Density and mean nearest-neighbour distance of crystals of space group R-3m

We report the density and mean nearest-neighbour distance of 8 crystals of space group R-3m. The values were obtained from SevenNet-0+D3(BJ) calculations in SevenNet. The mean atomic mass in the table is not a result of the calculations. It follows directly from the chemical formula.

```json
[
  {"crystal": "MnBi2Te4", "density (g/cm³)": 7.64, "mean atomic mass (u)": 140.5, "mean nearest-neighbour distance (Å)": 2.9675},
  {"crystal": "Cs2O", "density (g/cm³)": 4.45, "mean atomic mass (u)": 93.9, "mean nearest-neighbour distance (Å)": 2.8737},
  {"crystal": "CdCl2", "density (g/cm³)": 3.99, "mean atomic mass (u)": 61.1, "mean nearest-neighbour distance (Å)": 2.6605},
  {"crystal": "Sr2HN", "density (g/cm³)": 4.14, "mean atomic mass (u)": 47.6, "mean nearest-neighbour distance (Å)": 2.6237},
  {"crystal": "Rb2Sn2O3", "density (g/cm³)": 4.71, "mean atomic mass (u)": 65.2, "mean nearest-neighbour distance (Å)": 2.3499},
  {"crystal": "Y2ScGaN4", "density (g/cm³)": 5.84, "mean atomic mass (u)": 43.6, "mean nearest-neighbour distance (Å)": 2.2831},
  {"crystal": "ScGaN2", "density (g/cm³)": 5.72, "mean atomic mass (u)": 35.7, "mean nearest-neighbour distance (Å)": 2.1646},
  {"crystal": "NaRhO2", "density (g/cm³)": 5.98, "mean atomic mass (u)": 39.5, "mean nearest-neighbour distance (Å)": 2.1595}
]
```

Across the table, the mean nearest-neighbour distance spans from 2.1595 Å for NaRhO2 up to 2.9675 Å for MnBi2Te4. A larger mean nearest-neighbour distance generally goes with a higher mean atomic mass, although not in every case. A departure from this pattern appears for CdCl2 and Rb2Sn2O3. The mean nearest-neighbour distance is larger for CdCl2 (2.6605 Å) than for Rb2Sn2O3 (2.3499 Å), yet the mean atomic mass is lower for CdCl2 (61.1 u) than for Rb2Sn2O3 (65.2 u).